## Computed data for crystals that contain silicon: volume per atom and density

For 11 crystals that contain silicon, the table gives the volume per atom and density as calculated with PBEsol in ABINIT. The mean atomic mass is not computed but derived from the chemical formula.

| crystal | structure | volume per atom (Å³) | mean atomic mass (u) | density (g/cm³) |
|---|---|---|---|---|
| ZrSi3O8 | P-4m2 | 19.89 | 25.29 | 2.11 |
| Si11Ge | P3m1 | 20.24 | 31.80 | 2.61 |
| SiC | Pnnm | 10.79 | 20.05 | 3.08 |
| SiGe | R-3m | 21.34 | 50.36 | 3.92 |
| Sr3SiO | Imma | 24.79 | 61.39 | 4.11 |
| TiSi2 | Fddd | 13.78 | 34.68 | 4.18 |
| SnSiO4 | P2_12_12 | 9.73 | 35.13 | 6.00 |
| Cd2SiGeO6 | R3 | 10.82 | 42.15 | 6.47 |
| HfSiGeSnO8 | I-4m2 | 11.10 | 43.83 | 6.55 |
| HfSiO4 | Cmmm | 10.07 | 45.10 | 7.44 |
| RuWSi | half-Heusler | 16.02 | 104.33 | 10.81 |

Where the mean atomic mass is higher, the density is mostly higher as well. One exception is SiGe, whose mean atomic mass (50.36 u) is higher than that of SnSiO4 (35.13 u) while its density (3.92 g/cm³) is lower than that of SnSiO4 (6.00 g/cm³). The lower density of SiGe relative to SnSiO4, despite heavier atoms, follows from its larger volume per atom: 21.34 Å³ for SiGe and 9.73 Å³ for SnSiO4. Sr3SiO and Cd2SiGeO6 also run counter to the trend, with mean atomic mass values of 61.39 u and 42.15 u but density values of 4.11 g/cm³ and 6.47 g/cm³, respectively, i.e., a higher mean atomic mass but a lower density for Sr3SiO. Sr3SiO has the heavier atoms but also the larger volume per atom, 24.79 Å³ compared with 10.82 Å³ for Cd2SiGeO6. This is why it is less dense than Cd2SiGeO6. Among these crystals, RuWSi has the highest density, at 10.81 g/cm³, and ZrSi3O8 the lowest density, at 2.11 g/cm³.